Point defects in crystals that contain magnesium: maximum atomic spin moment and maximum gap near the Fermi level

Listed below are the maximum atomic spin moment and maximum gap near the Fermi level of 14 point defects in crystals that contain magnesium. The numbers come from calculations with PW91 as the method and SIESTA 5.4.2 as the code. The structures used here had been relaxed beforehand with a different method, PBEsol.

| crystal | crystal structure | defect | max. spin moment of an atom (μB) | max. gap near the Fermi level (eV) |
|---|---|---|---|---|
| Mg2P2O7 | C2/m | Mg vacancy, cell of 32 atoms | 0.20 | 5.72 |
| MgHfO3 | R3c | Hf vacancy, cell of 39 atoms | 0.70 | 4.47 |
| Mg2GeSnO6 | R3 | Mg-on-Ge antisite, cell of 40 atoms | 0.19 | 3.15 |
| MgGeO3 | R-3 | Ge vacancy, cell of 39 atoms | 0.61 | 3.08 |
| Mg5ZnO6 | Cmmm | Cu-doped, cell of 48 atoms | 0.58 | 2.12 |
| Mg2ZnCdS4 | Pm | P-doped, cell of 32 atoms | 0.58 | 1.82 |
| Mg2TaMoO6 | R3 | Mo vacancy, cell of 39 atoms | 1.52 | 1.77 |
| MgZn5O6 | R3 | Zn vacancy (site 2 of 3), cell of 23 atoms | 0.39 | 1.51 |
| Mg3Zn4O7 | R3m | Zn vacancy (site 1 of 4), cell of 41 atoms | 0.40 | 1.50 |
| MgGaInO4 | R3m | 6.25% N | 0.55 | 1.32 |
| MgZnGeSnO6 | R3 | Ag-doped, cell of 40 atoms | 0.42 | 1.13 |
| MgV2O6 | Amm2 | O vacancy (2-fold site), cell of 35 atoms | 1.08 | 1.00 |
| MgZn3O4 | P3m1 | Cu-doped, cell of 32 atoms | 0.58 | 0.76 |
| MgZn7O8 | P3m1 | P-doped, cell of 48 atoms | 0.47 | 0.41 |

No crystal here exceeds the Mo vacancy in Mg2TaMoO6 in maximum atomic spin moment, which reaches 1.52 μB, and none falls below the Mg-on-Ge antisite in Mg2GeSnO6, which comes to 0.19 μB. Sorting by maximum gap near the Fermi level does not put the maximum atomic spin moment values into any recognisable order.